This section records the minimum direct gap, mean nearest-neighbour distance and density calculated for 10 crystals that contain aluminium. All values came from r2SCAN calculations carried out in the unnamed code.

\begin{tabular}{lrrrr}
\hline
crystal & structure & minimum direct gap (eV) & mean nearest-neighbour distance (Å) & density (g/cm³) \\
\hline
Ga3AlAs4 & P-43m & 1.3 & 2.454 & 4.9 \\
Sc3AlN4 & Cmmm & 0.7 & 2.175 & 4.2 \\
ScAl2BiO6 & I-42m & 3.2 & 1.965 & 6.7 \\
ScAlIn2N4 & Cm & 1.7 & 2.004 & 5.4 \\
ScAl2Cu3O6 & C2/m & 2.4 & 1.879 & 4.9 \\
Sc2AlBiO6 & P-6m2 & 2.3 & 2.035 & 5.4 \\
Sc3AlGaN5 & Imm2 & 1.5 & 2.131 & 4.8 \\
AlGaSb4N6 & Cm & 1.4 & 1.972 & 4.9 \\
AlBiO3 & R32 & 1.5 & 2.013 & 7.8 \\
Al2SbP & P3m1 & 0.8 & 2.456 & 3.5 \\
\hline
\end{tabular}

The density ranged from 3.5 g/cm³ for Al2SbP to 7.8 g/cm³ for AlBiO3. On the whole, where the density was higher, the minimum direct gap was larger too. Compared with ScAl2Cu3O6, AlBiO3 had a higher density, 7.8 g/cm³ against 4.9 g/cm³, and yet a smaller minimum direct gap, 1.5 eV against 2.4 eV, contrary to the tendency. In the comparison of Ga3AlAs4 with Sc3AlGaN5, the tendency did not hold either. Ga3AlAs4 reached the higher density of the two (4.9 g/cm³ versus 4.8 g/cm³), yet its minimum direct gap (1.3 eV) was smaller than that of Sc3AlGaN5 (1.5 eV). A mean density of 6.6 g/cm³ was found for the 3 crystals that contain bismuth, against 4.7 g/cm³ for the rest.